**Films with (101) faces that contain oxygen and their mean nearest-neighbour distance and surface energy**

The following table gives calculated values for the mean nearest-neighbour distance and surface energy of 12 films with (101) faces that contain oxygen. All values come from PET-OMat-S calculations performed in UPET.

| crystal | crystal structure | film | mean nearest-neighbour distance (Å) | surface energy (J/m²) |
|---|---|---|---|---|
| Cu2SiO4(101) | I-42m | 3.9 Å | 1.70 | 0.47 |
| YVO4(101) | I4_1/a | 13.7 Å | 1.83 | 0.87 |
| CuO(101) | P4_2/mmc | 5.0 Å | 1.86 | 0.55 |
| Li4WO4(101) | I4/m | 8.8 Å | 1.90 | 0.42 |
| GdNbO4(101) | I4_1/a | 9.4 Å | 1.96 | 0.93 |
| PtO(101) | P4_2/mmc | 8.0 Å | 2.02 | 0.89 |
| HfNbO4(101) | P4/mmm | 11.6 Å | 2.14 | 0.86 |
| HfWO4(101) | P4/mmm | 11.6 Å | 2.16 | 1.06 |
| Bi2SeO2(101) | I4/mmm | 7.4 Å | 2.34 | 0.35 |
| Bi2SO2(101) | I4/mmm | 11.1 Å | 2.34 | 0.32 |
| Sm2TeO2(101) | I4/mmm | 7.5 Å | 2.42 | 0.82 |
| LaClO(101) | P4/nmm | 14.2 Å | 2.57 | 0.73 |

- At the upper end of the range of mean nearest-neighbour distances stands LaClO(101) with 2.57 Å, and at the lower end Cu2SiO4(101) with 1.70 Å.
- The mean nearest-neighbour distance and the surface energy show no evident connection across these crystals.
- Although the mean nearest-neighbour distance of YVO4(101) (1.83 Å) is close to that of CuO(101) (1.86 Å), the two differ markedly in surface energy, with 0.87 J/m² and 0.55 J/m².